This table gathers calculated values of substitution energy and gap between filled and empty levels for 9 lead-doped crystals that contain sulfur. The calculations used PBEsol and were run in the unnamed plane-wave code.

```
crystal    crystal structure                                                             defect  substitution energy (eV)  gap between filled and empty levels (eV)
ZrP2S6                P4_2/m                                         Pb-doped, cell of 36 atoms                       2.6                                       0.4
CuInS2                 P-4m2                                         Pb-doped, cell of 32 atoms                       1.3                                       0.0
LiHS                    Ama2                                         Pb-doped, cell of 48 atoms                       3.5                                       0.4
AlAgHg2S4              I-42m                                         Pb-doped, cell of 40 atoms                       0.6                                       0.0
InAgS2                  Fdd2  Pb-doped, −1% biaxial strain in the (110) plane, cell of 32 atoms                       0.9                                       0.0
Sr2GeS4               P2_1/m                                         Pb-doped, cell of 28 atoms                       3.5                                       2.0
Cu2ZnSnS4              I-42m                                         Pb-doped, cell of 40 atoms                       1.5                                       0.0
ZnS              zinc blende                                         Pb-doped, cell of 32 atoms                       1.9                                       1.4
AlAgS2                  P3m1                                         Pb-doped, cell of 36 atoms                       3.0                                       0.0
```

As a general tendency, the substitution energy is higher in crystals whose gap between filled and empty levels is larger. For Pb-doped ZnS and Pb-doped AlAgS2 the pattern is reversed: Pb-doped ZnS leads in gap between filled and empty levels (1.4 eV against 0.0 eV), yet its substitution energy is lower (1.9 eV against 3.0 eV). Energies are given for neutral defects, where atoms are exchanged with the pure elements.